The table below lists the band gap and effective electron mass of 6 single layers, all calculated with rev-vdW-DF2 in CP2K 2026.2. For the structures, we used geometries relaxed with r2SCAN+D3(BJ).

| crystal | band gap (eV) | electron mass (mₑ) |
|---|---|---|
| TiGeTe6 | 0.4 | 0.143 |
| TiPt2Se4S2 | 0.6 | 0.830 |
| ZrHf3Se3S5 | 0.8 | 0.346 |
| Hf2Sn2Se5S3 | 0.9 | 0.611 |
| Mo2TeS3 | 1.3 | 0.573 |
| ZrHf2TiBr4N4 | 1.5 | 0.340 |

- TiPt2Se4S2 has the largest effective electron mass in the table, at 0.830 mₑ, while TiGeTe6 has the smallest effective electron mass, at 0.143 mₑ.
- The table shows no clear relationship between the effective electron mass and the band gap.
- The 3 crystals that contain selenium have a mean effective electron mass of 0.596 mₑ, compared with 0.352 mₑ for the rest.
- ZrHf3Se3S5 and ZrHf2TiBr4N4 have almost the same effective electron mass (0.346 mₑ and 0.340 mₑ), but their band gap differs clearly: 0.8 eV against 1.5 eV.